## Table of outward shift of the neighbours and density of states near the Fermi level for point defects in crystals that contain tin

I calculated outward shift of the neighbours and density of states near the Fermi level for 12 point defects in crystals that contain tin with GFN1-xTB, using tblite 0.8.0. The results are collected in the table below.

| crystal | crystal structure | defect | mean outward shift of neighbours (Å) | DOS within 0.4 eV of the Fermi level (states/eV per atom) |
|---|---|---|---|---|
| Si5Ge3SnC3 | Cm | Si vacancy (site 1 of 5), cell of 23 atoms | 0.247 | 0.28 |
| Si10SnC | Cm | Si vacancy (site 7 of 10), cell of 23 atoms | -0.408 | 0.28 |
| Si4Ge2SnC3 | P3m1 | Ge vacancy (3-fold site), cell of 29 atoms | -0.496 | 0.17 |
| Si4GeSnC4 | P3m1 | Si vacancy (site 3 of 4), cell of 29 atoms | 0.404 | 0.26 |
| Ge9Sn | R3m | Ge vacancy (site 6 of 9), cell of 29 atoms | -0.077 | 0.30 |
| Si5Ge2SnC4 | Cm | Si vacancy (site 1 of 5), cell of 23 atoms | 0.804 | 0.25 |
| Si3Ge2SnC2 | P3m1 | Ge vacancy (3-fold site), cell of 31 atoms | -0.631 | 0.19 |
| Si4Ge3Sn | P3m1 | Sn vacancy, cell of 31 atoms | -0.311 | 0.27 |
| Ge4SnC3 | P3m1 | Sn vacancy, cell of 31 atoms | -0.062 | 0.21 |
| Ge7Sn | P-43m | Sn vacancy, cell of 31 atoms | -0.237 | 0.30 |
| Si4Ge4SnC | Cm | Ge vacancy (site 4 of 4), cell of 29 atoms | -0.626 | 0.34 |
| Si6SnC | R3m | C vacancy, cell of 31 atoms | 0.379 | 0.26 |

I see no clear relation between the density of states near the Fermi level and the outward shift of the neighbours in this table. The largest value of density of states near the Fermi level in this set, 0.34 states/eV per atom, is that of the Ge vacancy in Si4Ge4SnC. The smallest, 0.17 states/eV per atom, is that of the Ge vacancy in Si4Ge2SnC3.